## Calculated maximum zone-centre phonon frequency without LO shift, minimum direct gap and minimum optical phonon frequency of crystals that contain scandium

Here we look at 12 crystals that contain scandium. Their maximum zone-centre phonon frequency without LO shift, minimum direct gap and minimum optical phonon frequency were calculated with PBEsol, using GPAW 26.7.0, and are collected in the table.

```
crystal     structure  max. phonon at Γ, no LO shift (cm⁻¹)  minimum direct gap (eV)  min. optical phonon at Γ (cm⁻¹)
MgScTe2I        I-4m2                                   279                     0.83                           -25.04
Cs2ScCuCl6      P-3m1                                   303                     1.74                           -25.42
ScInSe3      P6_3/mmc                                   310                     0.15                            31.31
Li2ScBiS4        C2/m                                   315                     1.72                            78.17
ScAlP2          P-4m2                                   385                     1.25                            91.44
ScInN2           Pmmn                                   568                     1.94                           113.24
LaScO3          P-3m1                                   625                     2.92                            78.18
ScAlIn2N4        P2/m                                   637                     1.50                           124.64
La2LuScO6       P-6m2                                   647                     3.35                            68.15
ScTaO4          I-4m2                                   677                     2.96                           108.32
ScTaO4          P-4m2                                   681                     2.90                          -119.39
ScAl2N3          P3m1                                   764                     2.98                           117.40
```

Crystals with a larger minimum direct gap mostly have a higher maximum zone-centre phonon frequency without LO shift as well. Check Cs2ScCuCl6 and ScAlP2 for yourself. Cs2ScCuCl6 has the larger minimum direct gap (1.74 eV, against 1.25 eV for ScAlP2), yet its maximum zone-centre phonon frequency without LO shift (303 cm⁻¹) is lower than that of ScAlP2 (385 cm⁻¹).

Another exception is found when we compare ScInN2 with ScAlIn2N4. The minimum direct gap of ScInN2 is larger, 1.94 eV against 1.50 eV, but its maximum zone-centre phonon frequency without LO shift is lower: 568 cm⁻¹ for ScInN2 and 637 cm⁻¹ for ScAlIn2N4. In this set, no crystal has a minimum direct gap above that of La2LuScO6 (3.35 eV), and none has one below that of ScInSe3 (0.15 eV). Averaged over the 4 crystals that contain oxygen, the minimum direct gap is 3.03 eV, against 1.51 eV for the remaining crystals. Look at the phonon frequencies listed in the table. Any value printed with a minus sign is really an imaginary frequency, and its presence means the structure is not stable in the form given.